**Calculated distance to the site's neighbours and change in volume per atom of point defects in crystals that contain tungsten**

For 17 point defects in crystals that contain tungsten, we calculated distance to the site's neighbours and change in volume per atom with PET-OMAD-S in UPET. The results are in the table.

| crystal | crystal structure | defect | mean distance to neighbours (Å) | change in volume (%) |
|---|---|---|---|---|
| WMoO6 | P4cc | Ta-doped, cell of 32 atoms | 1.9227 | 3.3 |
| W2Si3Ge | Amm2 | 16.7% Bi | 2.7511 | 2.3 |
| CrW2MoN4 | P-3m1 | 25% O | 2.2266 | 1.9 |
| Ti2WSi6 | C222 | Zr-doped, cell of 36 atoms | 2.7083 | 1.5 |
| TaWSi4 | C2/m | Zr-doped, cell of 36 atoms | 2.7016 | 1.0 |
| W7Mo | P-4m2 | 3.57% Zr | 2.9543 | 0.8 |
| W3Mo | I4/mmm | 25% Nb, +1% biaxial strain in the (001) plane | 2.7531 | 0.5 |
| TaWN2 | P-6m2 | O-doped, cell of 36 atoms | 2.2521 | 0.4 |
| WC | WC type | B-doped, −1.5% biaxial strain in the (0001) plane, cell of 36 atoms | 2.1989 | 0.3 |
| Ti2Al9W | P4/mmm | Ta-doped, cell of 24 atoms | 2.8047 | 0.2 |
| CrAl10W | P312 | Ga-doped, cell of 36 atoms | 2.7786 | 0.1 |
| WO3 | P4/nmm | 12.5% Ti | 1.8994 | 0.0 |
| W | Pm-3n | 6.25% Ti | 2.9196 | -0.1 |
| Al5CuWMo | P4/mmm | Si-doped, cell of 32 atoms | 2.7397 | -0.3 |
| ZrW2 | cubic Laves | V-doped, cell of 24 atoms | 2.6475 | -0.7 |
| WMoB4 | P-6m2 | 25% V | 2.2493 | -1.3 |
| TaWMo2P4 | Pmm2 | 12.5% B | 2.4051 | -2.6 |

We see no clear link between the distance to the site's neighbours and the change in volume per atom here. With 2.7511 Å and 2.7397 Å, W2Si3Ge with 16.7% Bi and Si-doped Al5CuWMo are nearly equal in distance to the site's neighbours. Their change in volume per atom is not: 2.3 % versus -0.3 %. For the 3 crystals that contain aluminium, the distance to the site's neighbours averages 2.7743 Å. The remaining crystals average 2.4707 Å.